# Density of states near the Fermi level and work function computed for films that contain silicon

Calculations with HSE06 in VASP were carried out for 7 films that contain silicon, and the resulting density of states near the Fermi level and work function are tabulated below. The calculations were based on structures previously relaxed with r2SCAN.

| crystal | crystal structure | film | DOS within 0.2 eV of the Fermi level (states/eV per atom) | work function (eV) |
|---|---|---|---|---|
| CaSi2(11-20) | R-3m | 7.7 Å | 0.168 | 3.53 |
| ZrTiSi4(010) | P-1 | 15.1 Å | 0.240 | 3.78 |
| Si7C(100) | C2/m | 11.2 Å | 0.262 | 4.51 |
| ScAuSi(11-20) | P-6m2 | 4.2 Å | 0.506 | 4.34 |
| Ni2Si(111) | antifluorite | 9.1 Å | 0.263 | 4.77 |
| BaSi2(11-20) | CdI2 type | 10.1 Å | 0.195 | 3.00 |
| NiSi(001) | Pnma | 13.8 Å | 0.256 | 4.51 |

Ni2Si(111) has the largest work function of the table, 4.77 eV, and BaSi2(11-20) the smallest, 3.00 eV. The work function mostly increases along with the density of states near the Fermi level. ScAuSi(11-20) does not follow this tendency. Compared with Si7C(100), it has the higher density of states near the Fermi level (0.506 states/eV per atom against 0.262 states/eV per atom), but the smaller work function (4.34 eV against 4.51 eV).